Here we look at 10 crystals that contain sulfur. Their effective electron mass and band gap, given in the table, come from calculations with PBEsol+D3(BJ) carried out in GPAW. Before these calculations, the structures were relaxed with PBE, a different method. Only the mean atomic mass does not stem from the calculations, since the formula already determines it.

```
crystal       structure  electron mass (mₑ)  band gap (eV)  mean atomic mass (u)
Na2ZnS2            Ibam                0.24            2.3                  35.1
Na4SnS4         P-42_1c                0.31            2.0                  37.7
Ba2ZnS3             P-6                0.53            1.2                  72.7
Cd8TeSe3S4         P3m1                0.07            0.4                  87.0
AlGa2InS6            Cm                0.18            0.9                  47.4
Ga4Ag4TeSeS6         P1                0.10            0.6                  69.3
MgZn2CdS4            Pm                0.17            1.8                  49.5
MgZn2CdS4          P3m1                0.16            1.5                  49.5
Mg4Te3S           P-4m2                0.20            2.0                  64.0
Zn5CdSe2S4         P3m1                0.12            1.2                  60.5
```

The effective electron mass is largest for Ba2ZnS3, at 0.53 mₑ, and smallest for Cd8TeSe3S4, at 0.07 mₑ. The effective electron mass and the band gap tend to rise together: where the effective electron mass is larger, the band gap is usually larger too.

Ba2ZnS3 and Mg4Te3S go against this tendency. Ba2ZnS3 has the larger effective electron mass (0.53 mₑ against 0.20 mₑ), yet its band gap is smaller: 1.2 eV against 2.0 eV. A second exception appears when AlGa2InS6 is compared with MgZn2CdS4 (P3m1). AlGa2InS6 has the larger effective electron mass (0.18 mₑ against 0.16 mₑ), yet its band gap of 0.9 eV is smaller than the 1.5 eV found for MgZn2CdS4 (P3m1). Averaging the effective electron mass over the 3 crystals that contain selenium gives 0.10 mₑ, compared with 0.26 mₑ for the rest.